The table lists mean nearest-neighbour distance, effective hole mass and effective electron mass for 7 crystals that contain calcium, calculated with PBEsol+D3(BJ) in GPAW 26.7.0.

```
crystal           mean nearest-neighbour distance (Å)  hole mass (mₑ)  electron mass (mₑ)
CaI2 (Pnnm)                                     3.052            0.61                0.61
CaMg2Bi2 (P-3m1)                                2.942            0.12                0.28
SrCaAsI (Pmm2)                                  2.879            0.85                0.28
CaMg2Sb2 (P-3m1)                                2.876            0.21                0.30
CaCl2 (Pnnm)                                    2.694            1.15                0.88
CaZn2P2 (P-3m1)                                 2.476            0.22                0.33
CaZn2SeS2 (P3m1)                                2.368            0.46                0.17
```

The mean nearest-neighbour distance does not follow the effective electron mass in any clear way. Mean nearest-neighbour distance ranges from 2.368 Å for CaZn2SeS2 to 3.052 Å for CaI2.